### Volume per atom, density and formation energy in a set of crystals of three elements

Listed below are 18 crystals of three elements together with their volume per atom, density and formation energy, as obtained from calculations with PBE in VASP. No calculation is involved in the mean atomic mass, which is fixed by the chemical formula.

```
crystal,structure,mean atomic mass (u),volume per atom (Å³),density (g/cm³),formation energy (eV/atom)
TaAlN2,P-3m1,59,9.80,9.99,-0.948
Fe5NiO8,F-43m,33,10.47,5.28,-1.155
Y5Al3O12,P-1,36,11.49,5.19,-3.326
Ni4SiGe,Pmmn,56,11.49,8.08,-0.389
Al2Ni9Pd,P4/mmm,57,11.58,8.23,-0.268
Li2SO,P6_3mc,15,12.66,2.03,-1.128
Al5Co3Ni2,P-6m2,43,13.31,5.36,0.053
TaNbO5,Amm2,51,14.10,5.95,-2.773
AlCu2Ag,P3m1,65,14.20,7.66,-0.072
TiAl2Cu,P4/mmm,41,14.76,4.65,-0.330
PdPbO2,Imma,86,15.73,9.12,-0.826
La5LuO9,P3m1,68,16.03,7.00,-3.422
Si5Sn3C4,Pm,45,16.40,4.60,0.563
Zr2InC,P6_3/mmc,77,18.53,6.93,-0.761
ZnCuSe2,Pmc2_1,72,22.27,5.35,-0.369
Ag2BrCl,P4/nmm,83,23.54,5.84,-0.413
SrAg4Sb2,R-3m,109,23.98,7.54,-0.314
ZnHg4Se5,I-4m2,126,29.26,7.17,-0.291
```

The crystals ZnHg4Se5 and TaAlN2 mark the two ends of the range in volume per atom, with 29.26 Å³ and 9.80 Å³, respectively. The data suggest that volume per atom and mean atomic mass are linked, in the sense that a higher mean atomic mass is mostly found together with a larger volume per atom. The trend does not hold for all pairs. The volume per atom of TiAl2Cu is larger than that of TaAlN2 (14.76 Å³ against 9.80 Å³), but its mean atomic mass is lower (41 u against 59 u). Another case of this kind concerns Si5Sn3C4 and AlCu2Ag. The volume per atom of Si5Sn3C4, at 16.40 Å³, is larger than the 14.20 Å³ found for AlCu2Ag. Nevertheless, its mean atomic mass is lower, with 45 u compared with 65 u. The 4 crystals that contain nickel have a mean volume per atom of 11.71 Å³, compared with 17.34 Å³ for the remaining ones. With PBE, calculated volumes are usually a little too large. The densities are correspondingly slightly low.